Table of work function, mean nearest-neighbour distance and density of states near the Fermi level for films with (101) faces that contain palladium

The following table holds calculated work function, mean nearest-neighbour distance and density of states near the Fermi level for 6 films with (101) faces that contain palladium. The calculations used r2SCAN and were run in the unnamed plane-wave code.

```
crystal       crystal structure                    film  work function (eV)  mean nearest-neighbour distance (Å)  DOS within 0.2 eV of the Fermi level (states/eV per atom)
Ti2Pd(101)               I4/mmm                  11.8 Å               3.236                               2.6769                                                        0.9
NiPdSn4(101)             P4/mmm                   7.3 Å               4.475                               2.6867                                                        0.5
ZnPd(101)                     –  9 Å, Zn at the surface               4.678                               2.5920                                                        0.3
MgZnPd2(101)                  –  9 Å, Mg at the surface               4.157                               2.5978                                                        0.3
ZnHgPd2(101)                  –  9 Å, Hg at the surface               4.624                               2.6088                                                        0.3
ZnAuPd2(101)                  –  9 Å, Au at the surface               5.199                               2.5803                                                        0.3
```

In most cases, where the mean nearest-neighbour distance is larger, the work function is smaller. NiPdSn4(101) and Ti2Pd(101) depart from this pattern. The mean nearest-neighbour distance is larger for NiPdSn4(101) (2.6867 Å) than for Ti2Pd(101) (2.6769 Å), yet the work function of NiPdSn4(101), at 4.475 eV, is larger than the 3.236 eV found for Ti2Pd(101). The work function ranges from 3.236 eV for Ti2Pd(101) to 5.199 eV for ZnAuPd2(101).